**Summary: mean nearest-neighbour distance and density of crystals that contain hafnium**

Using UPET with PET-OMat-S, I calculated the mean nearest-neighbour distance and density of 10 crystals that contain hafnium, and these are the values. Unlike the other columns, the mean atomic mass follows directly from the formula.

| crystal | structure | mean atomic mass (u) | mean nearest-neighbour distance (Å) | density (g/cm³) |
|---|---|---|---|---|
| HfSi2O6 | C222 | 37 | 1.6635 | 3.542 |
| HfTiO4 | I-4m2 | 48 | 1.9993 | 6.211 |
| HfPbS3 | Pnma | 96 | 2.5743 | 6.449 |
| HfTi5Ga4 | P4/m | 70 | 2.6244 | 6.809 |
| HfTi3N4 | Cmmm | 47 | 2.1534 | 7.705 |
| Zr3HfC4 | Pm-3m | 63 | 2.3466 | 8.035 |
| HfNiSiGe | Pm | 84 | 2.4744 | 8.927 |
| HfNbMoN3 | Imm2 | 68 | 2.1644 | 10.193 |
| Hf2Al | I4/mcm | 128 | 2.8140 | 10.432 |
| Hf3TiZnAu | Cm | 141 | 2.8733 | 12.106 |

Broadly, the mean atomic mass rises with the density across the table, though not in every case. An exception to this tendency: Zr3HfC4 has a density of 8.035 g/cm³, above the 6.449 g/cm³ of HfPbS3, but its mean atomic mass (63 u) is lower than that of HfPbS3 (96 u). Although the atoms of HfPbS3 are heavier than those of Zr3HfC4, HfPbS3 has the lower density. This is because its volume per atom is larger (24.8 Å³ against 12.9 Å³). Of all entries, Hf3TiZnAu shows the highest density, at 12.106 g/cm³, while the lowest density belongs to HfSi2O6, at 3.542 g/cm³. Whether every crystal here can be made is not something these calculations show. Some of them exist only on paper.